We calculated the band gap, electron affinity and mean nearest-neighbour distance of 7 films that contain aluminium with r2SCAN, using VASP. The results are summarized in the table.

| crystal | crystal structure | film | band gap (eV) | electron affinity (eV) | mean nearest-neighbour distance (Å) |
|---|---|---|---|---|---|
| AlIn2As3(010) | Imm2 | 12.6 Å | 1.301 | 3.90 | 2.5209 |
| Al2InSb3(100) | I-4m2 | 11.1 Å | 0.796 | 4.13 | 2.6962 |
| Al2B3As5(100) | C2 | 16.5 Å | 1.104 | 3.70 | 2.1703 |
| AlInSbP(11-20) | R3m | 6.5 Å | 0.668 | 4.64 | 2.4658 |
| AlIn2Sb3(11-20) | P3m1 | 6.8 Å | 0.435 | 4.51 | 2.7483 |
| Al4AsP3(010) | Cm | 3.9 Å | 2.575 | 3.63 | 2.2969 |
| Al3As2P(100) | I-4m2 | 10.0 Å | 1.188 | 4.49 | 2.3906 |

Among these crystals, AlInSbP(11-20) has the largest electron affinity (4.64 eV) and Al4AsP3(010) the smallest (3.63 eV). As a rule, the band gap is smaller where the electron affinity is larger, though the trend is not strict. For AlIn2As3(010) and Al2B3As5(100), the relation is reversed. The electron affinity of AlIn2As3(010) is larger (3.90 eV against 3.70 eV), but its band gap is larger (1.301 eV against 1.104 eV). On average, the electron affinity is 4.43 eV for the 3 crystals that contain antimony, and 3.93 eV for the rest.